**Calculated minimum direct gap and elastic constant C11 of crystals that contain zirconium**

The table below gathers 8 crystals that contain zirconium and gives their minimum direct gap and elastic constant C11, all calculated with GFN1-xTB in tblite.

```
crystal    structure  minimum direct gap (eV)  C11 (GPa)
ZrSi5N8          I-4                     1.90     249.43
ZrSi3C4         P3m1                     1.10     323.60
ZrSi4GeN8        I-4                     2.09     231.40
ZrSi5C6         P31m                     1.35     310.64
ZrSi4GeN8        R3m                     1.58     397.53
ZrSi5N8        F-43m                     2.09     330.45
ZrSi3Ge3C       P3m1                     1.03     144.62
ZrSi5N8         R-3m                     1.29     426.41
```

Comparing the elastic constant C11 with the minimum direct gap reveals no obvious pattern among these crystals. At one end of the range stands ZrSi5N8 (R-3m), whose elastic constant C11 of 426.41 GPa is the highest here. At the other end is ZrSi3Ge3C, with 144.62 GPa.